Below you find the defect formation energy, outward shift of the neighbours and maximum shift of a host atom of 8 point defects in crystals that contain antimony. None of these values were measured. They were calculated with PET-MAD-S 1.6 in UPET 0.3.1.

```json
[
  {"crystal": "Al4Bi2SbP", "crystal structure": "P3m1", "defect": "Sb vacancy, cell of 31 atoms", "defect formation energy (eV)": 3.405, "mean outward shift of neighbours (Å)": -0.7, "max. shift of a host atom (Å)": 2.8},
  {"crystal": "Ga4In2Sb3P3", "crystal structure": "Pmm2", "defect": "Ga vacancy (next to 4 P), cell of 23 atoms", "defect formation energy (eV)": 3.636, "mean outward shift of neighbours (Å)": -0.3, "max. shift of a host atom (Å)": 0.6},
  {"crystal": "InBSbN", "crystal structure": "R3m", "defect": "N vacancy, cell of 27 atoms", "defect formation energy (eV)": 2.055, "mean outward shift of neighbours (Å)": -0.3, "max. shift of a host atom (Å)": 0.3},
  {"crystal": "Al2GaSb3", "crystal structure": "P3m1", "defect": "Ga-on-Sb antisite (next to 1 Al and 3 Ga), cell of 24 atoms", "defect formation energy (eV)": 1.455, "mean outward shift of neighbours (Å)": -0.2, "max. shift of a host atom (Å)": 0.2},
  {"crystal": "SnSb2Te4", "crystal structure": "–", "defect": "Te vacancy (6-fold site), sheet, cell of 27 atoms", "defect formation energy (eV)": 1.637, "mean outward shift of neighbours (Å)": -0.1, "max. shift of a host atom (Å)": 0.4},
  {"crystal": "AlGaSbP", "crystal structure": "R3m", "defect": "Ga vacancy, −2.25% biaxial strain in the (0001) plane, cell of 27 atoms", "defect formation energy (eV)": 2.734, "mean outward shift of neighbours (Å)": -0.1, "max. shift of a host atom (Å)": 0.4},
  {"crystal": "AlGa2Sb3", "crystal structure": "Imm2", "defect": "Sb vacancy (next to 2 Al and 2 Ga), cell of 29 atoms", "defect formation energy (eV)": 3.556, "mean outward shift of neighbours (Å)": -0.1, "max. shift of a host atom (Å)": 0.7},
  {"crystal": "Ni3Pt3Sb2", "crystal structure": "P-4m2", "defect": "Sb vacancy (next to 4 Ni and 8 Pt), cell of 31 atoms", "defect formation energy (eV)": 0.848, "mean outward shift of neighbours (Å)": -0.1, "max. shift of a host atom (Å)": 0.1}
]
```

There is a tendency in the table. Crystals with a larger maximum shift of a host atom generally show a higher defect formation energy. It holds for most crystals, but not necessarily for all. Be careful with this trend. For the Sb vacancy in Al4Bi2SbP, the maximum shift of a host atom is 2.8 Å and the defect formation energy is 3.405 eV. For the Ga vacancy in Ga4In2Sb3P3, the maximum shift of a host atom is 0.6 Å and the defect formation energy is 3.636 eV. Here the larger maximum shift of a host atom comes with a defect formation energy that is lower. The maximum shift of a host atom is largest for the Sb vacancy in Al4Bi2SbP. Its value is 2.8 Å. The maximum shift of a host atom is smallest for the Sb vacancy in Ni3Pt3Sb2. Its value is 0.1 Å. The table contains 3 crystals that contain phosphorus. For these, the mean maximum shift of a host atom comes to 1.3 Å. For all others it comes to 0.3 Å. Two points about the defects. They carry no charge. Their energies are for atoms exchanged with the pure elements.